**Notes on volume per atom and density in elemental crystals**

Calculated volume per atom and density for 11 elemental crystals (PBEsol+SOC, VASP).

| crystal | volume per atom (Å³) | density (g/cm³) |
|---|---|---|
| Ge (P6_3/mmc) | 23.140 | 5.21 |
| Ti (hcp) | 16.687 | 4.76 |
| Sn (I4_1/amd) | 26.963 | 7.31 |
| Hf (bcc) | 21.091 | 14.05 |
| Mo (bcc) | 15.326 | 10.40 |
| Na (bcc) | 36.264 | 1.05 |
| Pt (hcp) | 15.151 | 21.38 |
| Pb (I4_1/amd) | 31.429 | 10.95 |
| Zr (bcc) | 21.811 | 6.95 |
| C (diamond) | 5.624 | 3.55 |
| Si (diamond) | 20.071 | 2.32 |

Pt has the highest density, at 21.38 g/cm³. Na has the lowest, at 1.05 g/cm³. Sorting by volume per atom does not put the density in any recognisable order. Density follows from mean atomic mass divided by volume per atom. With mass in u and volume in Å³, multiply by 1.6605 for g/cm³. The volume per atom hardly differs between Mo (15.326 Å³) and Pt (15.151 Å³), yet the density does: 10.40 g/cm³ against 21.38 g/cm³.